For 12 crystals of space group Immm that contain silicon, the lattice parameter b and mean nearest-neighbour distance were calculated with LDA in SIESTA. The values are collected in the following table.

```
crystal     b (Å)  mean nearest-neighbour distance (Å)
Co2PtSi6     5.57                                2.314
Co2Ni3Si10   5.31                                2.287
Zr2AlSi2     5.56                                2.549
Co2IrSi6     5.53                                2.309
CoIr2Si6     5.72                                2.329
CoNi2Si6     5.31                                2.291
Hf2AlSi2     5.52                                2.524
Co2NiSi6     5.30                                2.284
Ta3NbSiC3    4.62                                2.220
NbV3SiC3     4.49                                2.078
NbMo3SiC3    4.56                                2.179
Co2PdSi6     5.59                                2.311
```

In general, a larger lattice parameter b goes with a larger mean nearest-neighbour distance, although the trend is not strict. The trend does not hold for Co2PdSi6 and Hf2AlSi2. Although the lattice parameter b of Co2PdSi6 is larger, at 5.59 Å compared with 5.52 Å, its mean nearest-neighbour distance is smaller: 2.311 Å against 2.524 Å. A further exception is CoIr2Si6 against Zr2AlSi2: its lattice parameter b is larger (5.72 Å against 5.56 Å), yet its mean nearest-neighbour distance is smaller (2.329 Å against 2.549 Å). In the series Co2NiSi6 2.284 Å, Co2PdSi6 2.311 Å, Co2PtSi6 2.314 Å, one element is replaced by the next heavier member of its group, and the mean nearest-neighbour distance rises at each step.